## Crystals of space group R3m: calculated elastic constant C44, formation energy and elastic constant C12

For 10 crystals of space group R3m, the elastic constant C44, formation energy and elastic constant C12 given below were computed with UPET 0.3.1 at the PET-OMat-S+D3(BJ) level.

| crystal | C44 (GPa) | formation energy (eV/atom) | C12 (GPa) |
|---|---|---|---|
| CdPbTe2 | 5.1 | -0.1398 | 10.89 |
| ZnGeN2 | 69.2 | -0.1578 | 99.13 |
| HgZnTe2 | 14.6 | -0.2146 | 30.91 |
| InSe | 10.4 | -0.4901 | 22.12 |
| Zn2TeSe | 18.9 | -0.4957 | 36.76 |
| InBiS3 | 13.3 | -0.5643 | 48.10 |
| NiICl | 12.0 | -0.6043 | 34.33 |
| Mo2TeSeS2 | 20.5 | -0.7133 | 56.03 |
| YAgTeSe | 15.4 | -1.0210 | 44.41 |
| KLaBrN | 18.4 | -1.5340 | 40.81 |

With some exceptions, the crystals with a higher elastic constant C44 also show a higher elastic constant C12. A counterexample is given by Zn2TeSe and InBiS3. With an elastic constant C44 of 18.9 GPa, Zn2TeSe exceeds InBiS3 (13.3 GPa) in this respect, but its elastic constant C12, 36.76 GPa, is lower than the 48.10 GPa found for InBiS3. Of all entries, ZnGeN2 shows the highest elastic constant C44, 69.2 GPa, whereas the elastic constant C44 of CdPbTe2, 5.1 GPa, is the lowest.